Calculated with PBEsol+SOC in VASP, the maximum atomic spin moment and density of states near the Fermi level of 6 point defects in crystals that contain aluminium are set out below. The geometries were taken from an earlier relaxation with r2SCAN.

\begin{tabular}{lrrrr}
\hline
crystal & crystal structure & defect & max. spin moment of an atom (μB) & DOS within 0.4 eV of the Fermi level (states/eV per atom) \\
\hline
TaAl3 & I4/mmm & Fe-doped, cell of 36 atoms & 2.6 & 0.29 \\
Al2NiO4 & spinel & Sn-doped, cell of 56 atoms & 1.5 & 0.41 \\
AlNi & CsCl type & Ti-doped, cell of 32 atoms & 0.6 & 0.55 \\
TiAlCu2 & Heusler & 25\% V & 1.6 & 0.55 \\
Al3Fe2 & I4/mmm & Al-on-Fe antisite, cell of 25 atoms & 0.0 & 0.60 \\
AlRu & CsCl type & Ir-doped, cell of 32 atoms & 0.3 & 0.84 \\
\hline
\end{tabular}

The values of density of states near the Fermi level span the interval between Fe-doped TaAl3, with 0.29 states/eV per atom, and Ir-doped AlRu, with 0.84 states/eV per atom. Crystals with a larger maximum atomic spin moment tend to have a lower density of states near the Fermi level. The tendency does not hold for TiAlCu2 with 25% V and Sn-doped Al2NiO4. Here the crystal with the larger maximum atomic spin moment, TiAlCu2 with 25% V (1.6 μB against 1.5 μB), has the higher density of states near the Fermi level (0.55 states/eV per atom against 0.41 states/eV per atom).